## Crystals of space group P-6m2: calculated mean nearest-neighbour distance, density of states near the Fermi level and density

The table below collects the mean nearest-neighbour distance, density of states near the Fermi level and density of 9 crystals of space group P-6m2, all of which were calculated at the LDA level with SIESTA 5.4.2.

| crystal | mean nearest-neighbour distance (Å) | DOS within 0.2 eV of the Fermi level (states/eV per atom) | density (g/cm³) |
|---|---|---|---|
| CdPbTe2 | 2.874 | 0.1 | 6.50 |
| ReMoS4 | 2.387 | 0.5 | 6.90 |
| NaGaS2 | 2.450 | 0.6 | 2.86 |
| ReMoSe4 | 2.525 | 0.6 | 8.61 |
| ReMoTe4 | 2.702 | 0.6 | 9.04 |
| Cu6RhIr | 2.528 | 0.8 | 12.04 |
| Cu6PtIr3 | 2.532 | 0.9 | 15.28 |
| Ru3Mo | 2.643 | 0.9 | 12.14 |
| MnNi3 | 2.394 | 1.7 | 9.59 |

NaGaS2 has the lowest density in the table, 2.86 g/cm³, whereas that of Cu6PtIr3, 15.28 g/cm³, is the highest. Taken together, the entries show the density of states near the Fermi level growing with the density in most cases, so that a higher density mostly goes with a higher density of states near the Fermi level. A counterexample is provided by ReMoS4, whose density is higher than that of NaGaS2 (6.90 g/cm³ against 2.86 g/cm³) while its density of states near the Fermi level is lower (0.5 states/eV per atom against 0.6 states/eV per atom). Descending a group in the series ReMoS4 6.90 g/cm³, ReMoSe4 8.61 g/cm³, ReMoTe4 9.04 g/cm³, with all other elements fixed, one finds the density increasing steadily.